Calculated maximum atomic spin moment, band gap and volume per atom of crystals with the spinel structure

Each of the 13 crystals with the spinel structure in the table was calculated with LDA in VASP, and the rows give the resulting maximum atomic spin moment, band gap and volume per atom.

| crystal | max. spin moment of an atom (μB) | band gap (eV) | volume per atom (Å³) |
|---|---|---|---|
| Tm2CdS4 | 1.59 | 0.0 | 23.28 |
| ZnCr2Se4 | 2.86 | 0.0 | 19.54 |
| MgMn2Se4 | 2.10 | 0.0 | 19.51 |
| Cr2CuSe4 | 2.65 | 0.0 | 18.46 |
| MgMn2S4 | 1.97 | 0.0 | 16.59 |
| CdCu2O4 | 0.37 | 0.0 | 10.92 |
| CdNi2O4 | 0.59 | 0.0 | 10.43 |
| CoRh2O4 | 2.24 | 0.0 | 10.40 |
| GeFe2O4 | 3.51 | 0.0 | 10.17 |
| Mg2VO4 | 0.92 | 0.0 | 9.99 |
| MgMn2O4 | 1.92 | 0.0 | 9.45 |
| Fe2SiO4 | 3.52 | 0.0 | 9.43 |
| ZnNi2O4 | 0.66 | 0.0 | 9.38 |

The largest volume per atom in this set belongs to Tm2CdS4 (23.28 Å³) and the smallest to ZnNi2O4 (9.38 Å³). For this set of crystals, knowing the maximum atomic spin moment says little about the volume per atom. The band gaps here were obtained with LDA, which usually gives smaller values than measurement.